# Crystals that contain nickel compared by density and elastic constant C13

We calculated the density and elastic constant C13 for 6 crystals that contain nickel with PET-OMat-S in UPET 0.3.1, and the results are listed below.

```
crystal,density (g/cm³),C13 (GPa)
BaNiS3 (P6_3/mmc),4.421,24
Al4NiPd (P4/mmm),4.623,83
Co3Ni2Ru (P3m1),9.540,111
Co2Ni (I4/mcm),8.530,121
CoNi4Pd5 (P-6m2),10.295,126
Fe2Co3Ni2 (I4mm),8.690,133
```

There is a tendency here: a higher elastic constant C13 usually goes along with a higher density. Co2Ni and Co3Ni2Ru go against this. With 121 GPa, Co2Ni has the higher elastic constant C13 (for Co3Ni2Ru it is 111 GPa), but the density of Co2Ni, 8.530 g/cm³, is lower than that of Co3Ni2Ru, 9.540 g/cm³. Of all the crystals in the table, Fe2Co3Ni2 has the highest elastic constant C13, 133 GPa, and BaNiS3 has the lowest, 24 GPa.